Crystals of space group Pm-3m that contain chlorine, calculated Young's modulus, refractive index, lattice parameter a and effective hole mass

This page collects calculated Young's modulus, refractive index, lattice parameter a and effective hole mass for 9 crystals of space group Pm-3m that contain chlorine. The calculations used PBEsol in Quantum ESPRESSO.

| crystal | Young's modulus (GPa) | long-wavelength refractive index | a (Å) | hole mass (mₑ) |
|---|---|---|---|---|
| Rb4ICl3 | 18 | 1.6 | 6.7910 | 1.182 |
| Na4I3Cl | 25 | 1.8 | 6.2611 | 0.803 |
| Sr3SbCl3 | 47 | 2.1 | 6.2089 | 0.327 |
| K4HCl3 | 26 | 1.6 | 6.1412 | 4.067 |
| Sr3AsCl3 | 55 | 2.1 | 6.0169 | 0.359 |
| Sr3PCl3 | 58 | 2.1 | 5.9514 | 0.394 |
| RbAg3Cl4 | 29 | 2.1 | 5.7239 | 0.819 |
| Na4H3Cl | 42 | 1.7 | 5.1673 | 1.299 |
| Li4HCl3 | 60 | 1.8 | 4.9268 | 1.476 |

Of all entries, Li4HCl3 has the highest Young's modulus, 60 GPa. Rb4ICl3 has the lowest one, 18 GPa. On the whole, the lattice parameter a is smaller in crystals whose Young's modulus is higher. Sr3SbCl3 breaks the pattern when set beside RbAg3Cl4. Its Young's modulus is higher (47 GPa against 29 GPa). Its lattice parameter a, however, is larger (6.2089 Å against 5.7239 Å). 3 crystals in the table contain strontium. Their mean Young's modulus is 53 GPa, compared with 33 GPa for the remaining ones. The Young's modulus decreases steadily along Sr3PCl3 58 GPa, Sr3AsCl3 55 GPa, Sr3SbCl3 47 GPa.